# Films with (110) faces: work function and density of states near the Fermi level

We calculated work function and density of states near the Fermi level for 8 films with (110) faces with r2SCAN. VASP was used for all runs. The results are listed below. The geometries used here come from a prior PBEsol relaxation.

```
crystal       crystal structure                    film  work function (eV)  DOS within 0.2 eV of the Fermi level (states/eV per atom)
NiSi(110)                  Pmmn                  11.0 Å                 4.8                                                      0.211
ZrSi2(110)                 Cmcm                  14.3 Å                 3.0                                                      0.304
CrB4(110)                  Immm                   9.7 Å                 5.3                                                      0.315
MnCoB4(110)                Pmm2                   4.7 Å                 5.1                                                      0.443
AlCo(110)             CsCl type                  12.0 Å                 4.9                                                      0.456
ZnGaNi2(110)                  –  8 Å, Ga at the surface                 4.8                                                      0.507
ZrNi(110)                  Cmcm                   9.3 Å                 2.9                                                      0.731
Fe(110)                     bcc                   9.8 Å                 5.0                                                      0.819
```

For CrB4(110) the work function is 5.3 eV, the largest value here. For ZrNi(110) it is 2.9 eV, the smallest value. No clear link between the density of states near the Fermi level and the work function is seen here.